Calculations with r2SCAN in the unnamed code yield the density of states near the Fermi level and mean nearest-neighbour distance for 12 films with (010) faces that contain molybdenum. These values make up the table.

| crystal | crystal structure | film | DOS within 0.2 eV of the Fermi level (states/eV per atom) | mean nearest-neighbour distance (Å) |
|---|---|---|---|---|
| TiCoMo(010) | Ima2 | 5.8 Å | 1.371 | 2.410 |
| TiMo(010) | Cmmm | 11.7 Å | 1.102 | 2.664 |
| Ti3Ta2Mo5(010) | – | 12 Å, Ta at the surface | 1.054 | 2.680 |
| NbMo(010) | Cmmm | 6.9 Å | 0.998 | 2.729 |
| NbWMo2(010) | Cmm2 | 6.8 Å | 0.916 | 2.708 |
| Nb2Mo3(010) | C2/m | 13.5 Å | 0.714 | 2.702 |
| W3Mo(010) | Cmmm | 9.0 Å | 0.701 | 2.673 |
| TaW3Mo(010) | Fmm2 | 9.0 Å | 0.690 | 2.705 |
| TaWMo2(010) | Cmm2 | 11.4 Å | 0.657 | 2.710 |
| TaV2MoC4(010) | C2/m | 6.0 Å | 0.608 | 1.985 |
| WMo(010) | Pmm2 | 20.0 Å | 0.597 | 2.703 |
| CoMo2S4(010) | C2/m | 8.0 Å | 0.436 | 2.273 |

The mean nearest-neighbour distance and the density of states near the Fermi level show no clear relation in this table. The mean nearest-neighbour distance hardly separates Ti3Ta2Mo5(010) (2.680 Å) from WMo(010) (2.703 Å). The density of states near the Fermi level does, with 1.054 states/eV per atom against 0.597 states/eV per atom.